# Computed minimum direct gaps of crystals that contain fluorine

For 9 crystals that contain fluorine, we calculated the minimum direct gaps with GLLB-SC in GPAW, and the results are collected below. Before these calculations, all structures had been relaxed using r2SCAN+D3(BJ). The mean atomic mass was worked out from the formula of each crystal, not from the calculations.

| crystal | minimum direct gap (eV) | mean atomic mass (u) |
|---|---|---|
| MgAu2F12 (P-4m2) | 2.858 | 43.08 |
| HgF (I4/mmm) | 3.222 | 109.79 |
| SnBr2F2 (Cmmm) | 3.240 | 63.30 |
| SnH4N2F2 (C2/m) | 5.439 | 20.97 |
| SnF4 (I4/mmm) | 6.989 | 38.94 |
| AsF5 (P6_3/mmc) | 8.720 | 28.32 |
| ZrF4 (Ccce) | 10.115 | 33.44 |
| ScH4NF4 (I4/mcm) | 10.624 | 13.90 |
| PF5 (P6_3/mmc) | 12.777 | 20.99 |

The minimum direct gap and the mean atomic mass run roughly against each other in this table, in that a larger minimum direct gap usually comes with a lower mean atomic mass. Comparing ZrF4 and SnH4N2F2 shows an exception. The minimum direct gap is larger for ZrF4 (10.115 eV) than for SnH4N2F2 (5.439 eV). The mean atomic mass, however, is higher for ZrF4 (33.44 u) than for SnH4N2F2 (20.97 u).

The minimum direct gap ranges from 2.858 eV for MgAu2F12 up to 12.777 eV for PF5. HgF and SnBr2F2 have almost the same minimum direct gap (3.222 eV and 3.240 eV), but their mean atomic mass differs clearly: 109.79 u against 63.30 u.